Calculations with LDA in CP2K supplied the volume per atom, band gap, lattice parameter b and formation energy shown for the 9 crystals of space group Pm that contain nitrogen in this table.

| crystal | volume per atom (Å³) | band gap (eV) | b (Å) | formation energy (eV/atom) |
|---|---|---|---|---|
| Al6As4PN | 19.4 | 0.0 | 3.799 | -0.58 |
| Si3Ge3N8 | 11.0 | 3.8 | 2.964 | -0.97 |
| GaB2AsN4 | 8.6 | 0.0 | 2.744 | -0.39 |
| MgZn2Al2Si3N8 | 10.2 | 2.4 | 3.028 | -1.26 |
| In6As4PN | 24.7 | 0.0 | 4.112 | -0.13 |
| Ga6As4PN | 19.6 | 0.0 | 3.820 | -0.31 |
| Ga3BSb2N2 | 16.3 | 0.0 | 2.826 | -0.25 |
| YMgGaSnN4 | 13.9 | 1.0 | 3.404 | -0.88 |
| ScAlGaInN4 | 12.6 | 1.9 | 3.296 | -1.12 |

On the whole, the lattice parameter b follows the volume per atom. Where the volume per atom is larger, the lattice parameter b is usually larger too. Compare Ga3BSb2N2 with MgZn2Al2Si3N8. The former has the larger volume per atom, 16.3 Å³ against 10.2 Å³, but its lattice parameter b is smaller, 2.826 Å against 3.028 Å. LDA typically underestimates band gaps compared with measurement. With LDA, calculated volumes are typically somewhat smaller than measured values, so the densities come out slightly high.